**Crystals of four elements: birefringence, mean nearest-neighbour distance, longitudinal speed of sound and Poisson's ratio**

Calculations with PBEsol in VASP 6.6.1 gave the birefringence, mean nearest-neighbour distance, longitudinal speed of sound and Poisson's ratio listed here for 10 crystals of four elements.

```json
[
  {"crystal": "TaNbP2O10", "structure": "P4mm", "birefringence, extraordinary less ordinary index": 0.03, "mean nearest-neighbour distance (Å)": 1.61, "longitudinal speed of sound (km/s)": 6.7, "Poisson's ratio": 0.28},
  {"crystal": "SrTi2SnO6", "structure": "Fm-3m", "birefringence, extraordinary less ordinary index": 0.00, "mean nearest-neighbour distance (Å)": 2.11, "longitudinal speed of sound (km/s)": 7.7, "Poisson's ratio": 0.27},
  {"crystal": "CsKIBr", "structure": "P4mm", "birefringence, extraordinary less ordinary index": -0.01, "mean nearest-neighbour distance (Å)": 3.41, "longitudinal speed of sound (km/s)": 2.2, "Poisson's ratio": 0.30},
  {"crystal": "Ba2TiPbO6", "structure": "Fm-3m", "birefringence, extraordinary less ordinary index": 0.00, "mean nearest-neighbour distance (Å)": 2.18, "longitudinal speed of sound (km/s)": 6.0, "Poisson's ratio": 0.25},
  {"crystal": "RbAlC2O6", "structure": "R-3", "birefringence, extraordinary less ordinary index": -0.17, "mean nearest-neighbour distance (Å)": 1.51, "longitudinal speed of sound (km/s)": 5.9, "Poisson's ratio": 0.27},
  {"crystal": "CsRbIBr", "structure": "I4/mmm", "birefringence, extraordinary less ordinary index": -0.01, "mean nearest-neighbour distance (Å)": 3.69, "longitudinal speed of sound (km/s)": 2.4, "Poisson's ratio": 0.28},
  {"crystal": "TiSnPb2O6", "structure": "P4mm", "birefringence, extraordinary less ordinary index": -0.08, "mean nearest-neighbour distance (Å)": 2.05, "longitudinal speed of sound (km/s)": 4.8, "Poisson's ratio": 0.31},
  {"crystal": "K2TaPO6", "structure": "Fm-3m", "birefringence, extraordinary less ordinary index": 0.00, "mean nearest-neighbour distance (Å)": 1.95, "longitudinal speed of sound (km/s)": 8.4, "Poisson's ratio": 0.21},
  {"crystal": "Y4Hf3TiO14", "structure": "R-3m", "birefringence, extraordinary less ordinary index": 0.03, "mean nearest-neighbour distance (Å)": 2.07, "longitudinal speed of sound (km/s)": 6.8, "Poisson's ratio": 0.27},
  {"crystal": "LuAl2InO6", "structure": "R3", "birefringence, extraordinary less ordinary index": -0.06, "mean nearest-neighbour distance (Å)": 1.93, "longitudinal speed of sound (km/s)": 6.5, "Poisson's ratio": 0.26}
]
```

The highest Poisson's ratio in the table belongs to TiSnPb2O6, at 0.31, and the lowest to K2TaPO6, at 0.21. The Poisson's ratio and the longitudinal speed of sound tend to move in opposite directions: a higher Poisson's ratio usually goes with a lower longitudinal speed of sound. SrTi2SnO6 and Ba2TiPbO6 go against this tendency. The Poisson's ratio of SrTi2SnO6 is higher (0.27 against 0.25), yet its longitudinal speed of sound is higher: 7.7 km/s against 6.0 km/s. Another case runs against the trend: TaNbP2O10 has a higher Poisson's ratio than RbAlC2O6 (0.28 and 0.27), but the longitudinal speed of sound of TaNbP2O10 is higher, with 6.7 km/s against 5.9 km/s. Whether each of these crystals can be made is not shown by such calculations. Some exist only on paper.